# Crystals of space group P-1, calculated effective hole mass, band gap, lattice parameter b and density

Calculated values of effective hole mass, band gap, lattice parameter b and density for 13 crystals of space group P-1 follow. Method: PBEsol. Program: unnamed code.

| crystal | hole mass (mₑ) | band gap (eV) | b (Å) | density (g/cm³) |
|---|---|---|---|---|
| Si4GeSn | 0.16 | 0.376 | 6.910 | 3.7 |
| AlGa3As2P2 | 0.22 | 0.375 | 7.842 | 4.3 |
| Al3GaAs2P2 | 0.25 | 0.379 | 7.859 | 3.4 |
| Na3Y3Se2S4 | 0.52 | 1.990 | 6.904 | 3.7 |
| RuAs4 | 0.54 | 0.366 | 7.556 | 7.1 |
| Na4Ag5P3 | 0.60 | 0.376 | 7.162 | 3.2 |
| MgSn3O4 | 1.08 | 1.000 | 6.030 | 5.4 |
| SrCaMg2O8 | 1.35 | 3.017 | 5.149 | 3.7 |
| SiGeSn2O8 | 1.42 | 1.560 | 5.371 | 6.3 |
| CsKTl2O2 | 1.51 | 1.262 | 7.359 | 6.6 |
| ZrSiGeSnO8 | 1.66 | 2.384 | 5.387 | 5.8 |
| Sr2SeSO6 | 2.57 | 3.451 | 6.399 | 4.4 |
| CsKAs2F12 | 6.30 | 5.407 | 5.085 | 3.5 |

The largest effective hole mass belongs to CsKAs2F12 (6.30 mₑ), the smallest effective hole mass to Si4GeSn (0.16 mₑ). The band gap mostly follows the effective hole mass, being larger in crystals whose effective hole mass is larger. Against this, MgSn3O4 has a larger effective hole mass than Na3Y3Se2S4 (1.08 mₑ against 0.52 mₑ) but a smaller band gap (1.000 eV against 1.990 eV). Likewise, the effective hole mass of RuAs4 is larger than that of Si4GeSn (0.54 mₑ against 0.16 mₑ), while its band gap is smaller (0.366 eV against 0.376 eV).

Measured band gaps are usually larger than those calculated with PBEsol.